# Crystals that contain germanium and their calculated effective hole mass, density, volume per atom and formation energy

Here are 13 crystals that contain germanium with their effective hole mass, density, volume per atom and formation energy. Every value comes from an AM05 calculation in SIESTA.

```
crystal,hole mass (mₑ),density (g/cm³),volume per atom (Å³),formation energy (eV/atom)
Si4GeSn (C222_1),0.2,3.7,22.9,0.08
Li2GeSe3 (Imm2),1.0,3.7,24.1,-0.76
Cd4SiGeO8 (P3m1),1.4,5.9,13.7,-1.52
GeSnO4 (P-42_1m),1.5,6.4,11.1,-1.59
Zn4SiGeO8 (P3m1),1.3,5.3,11.0,-1.69
Si2GeSnO8 (Cmm2),1.4,5.5,9.4,-2.00
Mg2GeSnO6 (R3),2.0,5.2,10.7,-2.04
Na4SiGeO6 (Cm),3.8,2.9,13.7,-2.05
SiGeO4 (P-42_1m),1.3,5.2,8.7,-2.18
TiGeO4 (P-42_1m),1.6,5.1,10.1,-2.38
ZrSi2GeO8 (Cmm2),1.7,5.0,9.5,-2.43
HfSi2GeO8 (Cmm2),1.7,6.4,9.5,-2.48
ZrHfSiGeO8 (Pmmm),2.3,6.3,10.9,-2.62
```

Na4SiGeO6 has the largest effective hole mass in the table, 3.8 mₑ, while Si4GeSn has the smallest, 0.2 mₑ. Crystals with a larger effective hole mass tend to have a lower formation energy, though not in every case. Take GeSnO4 and SiGeO4: the effective hole mass is larger for GeSnO4 (1.5 mₑ against 1.3 mₑ), but the formation energy is higher (-1.59 eV/atom against -2.18 eV/atom).

These results do not settle whether every crystal here can be made. Some of them are only known on paper.